**Point defects in crystals that contain tin and their distance to the site's neighbours and change in volume per atom**

The calculations used LDA in GPAW and cover 7 point defects in crystals that contain tin. For each, the table gives the distance to the site's neighbours and change in volume per atom.

```
crystal    crystal structure    defect  mean distance to neighbours (Å)  change in volume (%)
Si3Sn2Pb3               P3m1   8.33% P                            2.638                  0.37
IrSn2               fluorite  12.5% Ge                            2.620                 −2.35
TiSnS4                 P-3m1    25% Cl                            2.752                  2.98
ZrSnS4                  P3m1  12.5% As                            2.777                 −0.05
SnO2                  rutile    25% Au                            2.070                  1.26
Si2GeSn                 P3m1    25% Bi                            2.701                  2.22
Si7Sn                  P-4m2  3.57% Ga                            2.393                  0.45
```

The distance to the site's neighbours is largest for ZrSnS4 with 12.5% As and smallest for SnO2 with 25% Au. The change in volume per atom does not follow the distance to the site's neighbours in any clear way here. TiSnS4 with 25% Cl and ZrSnS4 with 12.5% As match closely in distance to the site's neighbours (2.752 Å, 2.777 Å) but not in change in volume per atom (2.98 %, −0.05 %).